### Calculated formation energy, maximum zone-centre phonon frequency without LO shift and mean nearest-neighbour distance for crystals of two elements

Calculated values only: formation energy, maximum zone-centre phonon frequency without LO shift and mean nearest-neighbour distance of 19 crystals of two elements, obtained with GPAW at the r2SCAN+D3(BJ) level. Mean atomic masses come from the formulas, not from the calculations.

\begin{tabular}{lrrrr}
\hline
crystal & mean atomic mass (u) & formation energy (eV/atom) & max. phonon at Γ, no LO shift (cm⁻¹) & mean nearest-neighbour distance (Å) \\
\hline
CsCl (rock salt) & 84.18 & -2.302 & 107 & 3.470 \\
InS (P6\_3/mmc) & 73.44 & -0.768 & 297 & 2.518 \\
AlP (zinc blende) & 28.98 & -0.735 & 445 & 2.364 \\
GeC (P6\_3/mmc) & 42.32 & 0.844 & 895 & 1.859 \\
ZrSe2 (CdI2 type) & 83.06 & -1.587 & 253 & 2.687 \\
HgI (I4/mmm) & 163.75 & -0.513 & 182 & 2.707 \\
SnS2 (CdI2 type) & 60.94 & -0.606 & 345 & 2.568 \\
SiSe2 (Ibam) & 62.01 & -0.485 & 508 & 2.283 \\
HgBr (I4/mmm) & 140.25 & -0.669 & 206 & 2.598 \\
SiH (P-3m1) & 14.55 & 0.047 & 2203 & 1.490 \\
GaSe (P-6m2) & 74.35 & -0.688 & 319 & 2.445 \\
ZrS3 (P2\_1/m) & 46.85 & -1.543 & 540 & 2.336 \\
GaSe (R3m) & 74.35 & -0.688 & 318 & 2.444 \\
InTe (P6\_3/mmc) & 121.21 & -0.452 & 206 & 2.805 \\
AlSe (C2/m) & 52.98 & -0.756 & 472 & 2.453 \\
PtSe2 (CdI2 type) & 117.67 & -0.439 & 227 & 2.513 \\
SnTe2 (CdI2 type) & 124.64 & -0.136 & 158 & 3.014 \\
AlAs (zinc blende) & 50.95 & -0.606 & 363 & 2.450 \\
CdCl2 (R-3m) & 61.10 & -1.405 & 235 & 2.636 \\
\hline
\end{tabular}

In general, the maximum zone-centre phonon frequency without LO shift falls as the mean nearest-neighbour distance rises, with a few departures. Compare AlSe with GaSe (R3m). The mean nearest-neighbour distance of AlSe is 2.453 Å, that of GaSe (R3m) 2.444 Å, and yet the maximum zone-centre phonon frequency without LO shift of AlSe (472 cm⁻¹) is higher than that of GaSe (R3m) (318 cm⁻¹). Of all entries, SiH has the highest maximum zone-centre phonon frequency without LO shift (2203 cm⁻¹) and CsCl the lowest (107 cm⁻¹).